For 11 crystals of four elements, I give the Debye temperature and Poisson's ratio below. These are calculated values, obtained with PET-MAD-S 1.6 as implemented in UPET 0.3.1. The column for mean atomic mass is derived from each formula, not computed.

```
crystal       structure  elastic Debye temperature (K)  mean atomic mass (u)  Poisson's ratio
CoCuSeO             R3m                            336                 54.36           0.3595
In3AgSb2Te2       P-4m2                            165                118.88           0.3434
Nb12Al2GaSn        Fm-3                            321                 84.83           0.3332
Li4AgAuSb2        P-4m2                            231                 72.02           0.3137
Be2Cd4Te5Se        Pmm2                            202                 98.72           0.3129
MgCdGe2P4           I-4                            351                 50.73           0.2902
TiTaCN           P4/mmm                            610                 63.71           0.2485
Zr4NbC3N2          Imm2                            677                 52.18           0.2263
HfTiMo2S8          C2/m                            337                 56.23           0.2149
BeGeAsP      I2_12_12_1                            456                 46.88           0.2020
Li2Zn2SbP         P-4m2                            372                 49.56           0.1971
```

The mean atomic mass and the Debye temperature tend to move in opposite directions in this table. I note an exception in TiTaCN and MgCdGe2P4. The mean atomic mass is 63.71 u for TiTaCN and 50.73 u for MgCdGe2P4, and the Debye temperature is 610 K and 351 K, so the Debye temperature of TiTaCN is higher. Averaged over the 3 crystals that contain antimony, the Debye temperature is 256 K, against 411 K for the rest.